For 14 crystals of three elements, the elastic constant C33, formation energy and density of states near the Fermi level were computed with PBEsol in GPAW, and the results appear in the table.

```
crystal,structure,C33 (GPa),formation energy (eV/atom),DOS within 0.2 eV of the Fermi level (states/eV per atom)
Ti3VC4,I4/mmm,596.8,-0.8001,0.32
Al3Co2Ir,P4/mmm,350.9,-0.7035,0.40
Al2CuRh,P4/mmm,201.7,-0.6447,0.30
YB2C2,P4/mbm,230.9,-0.5063,0.17
HfWC,P3m1,475.1,-0.4503,0.36
VReB4,P-6m2,871.2,-0.4111,0.28
ZrWC,P3m1,421.5,-0.3986,0.57
LiFePt2,P4/mmm,184.7,-0.2833,0.75
AlGaAu,P4mm,203.4,-0.1963,0.28
Ga2FeAu,P4/mmm,155.3,-0.1191,0.49
PtWMo2,P4/mmm,389.8,-0.0779,0.81
LiTlGe,P6_3mc,76.3,-0.0762,0.18
MnZn2Au,P4/mmm,143.8,-0.0493,0.45
Ga2BSb3,P3m1,141.8,0.1777,0.05
```

Where the formation energy was higher, the elastic constant C33 was usually lower. A counterexample came from VReB4 and Al3Co2Ir: with -0.4111 eV/atom the formation energy of VReB4 was higher than the -0.7035 eV/atom of Al3Co2Ir, but its elastic constant C33 of 871.2 GPa was higher than 350.9 GPa.

The comparison of ZrWC with Al2CuRh turned up a further case. The formation energy of ZrWC was higher (-0.3986 eV/atom versus -0.6447 eV/atom), and yet the elastic constant C33 of ZrWC was higher (421.5 GPa versus 201.7 GPa). The 3 crystals that contain gallium had a mean elastic constant C33 of 166.8 GPa, the rest one of 358.4 GPa. At one end of the range was VReB4, with an elastic constant C33 of 871.2 GPa. At the other was LiTlGe, with 76.3 GPa.